Computed mean nearest-neighbour distance and effective hole mass for selected crystals that contain tellurium

In the table, 7 crystals that contain tellurium appear with their mean nearest-neighbour distance and effective hole mass. Each value was calculated with PBE in CP2K 2026.2.

| crystal | mean nearest-neighbour distance (Å) | hole mass (mₑ) |
|---|---|---|
| ZrSnTeS3 (P1) | 2.487 | 4.00 |
| ZrSnTeS3 (P2_1) | 2.496 | 3.34 |
| Sr2PdTeO6 (I4/m) | 2.152 | 1.36 |
| LiY3TeSeS3 (P-6) | 2.538 | 0.82 |
| AlCuTe2 (I-42d) | 2.636 | 0.24 |
| ZnGa2Te4 (I-4) | 2.685 | 0.20 |
| SnPb4Te5 (I4/mmm) | 3.257 | 0.13 |

In this set, the effective hole mass ranged from 0.13 mₑ for SnPb4Te5 to 4.00 mₑ for ZrSnTeS3 (P1). As a rule, though not without exceptions, the crystals with the larger mean nearest-neighbour distance were those with the smaller effective hole mass. Comparing ZrSnTeS3 (P1) with Sr2PdTeO6 gave a counterexample. The mean nearest-neighbour distance of ZrSnTeS3 (P1), 2.487 Å, was larger than that of Sr2PdTeO6, 2.152 Å, whereas its effective hole mass, 4.00 mₑ, was larger than the 1.36 mₑ found for Sr2PdTeO6.